Computed values: densities of states near the Fermi level of crystals that contain lanthanum

The table covers 6 crystals that contain lanthanum. Its columns give the densities of states near the Fermi level, computed with vdW-DF2 in SIESTA. The calculations used structures already relaxed with a different method, PBEsol. The mean atomic mass is not a calculated result. It follows directly from the formula.

```
crystal     structure  mean atomic mass (u)  DOS within 0.2 eV of the Fermi level (states/eV per atom)
LaRu3Pb2       P6/mmm                 142.8                                                       1.12
LaAlPb         I4_1md                 124.4                                                       0.41
LaAlGe         I4_1md                  79.5                                                       0.20
LaAl2     cubic Laves                  64.3                                                       0.63
LaCo2B2        I4/mmm                  55.7                                                       0.43
LaNiBN         P4/nmm                  55.6                                                       0.44
```

Knowing the mean atomic mass of a crystal here does not help to guess its density of states near the Fermi level.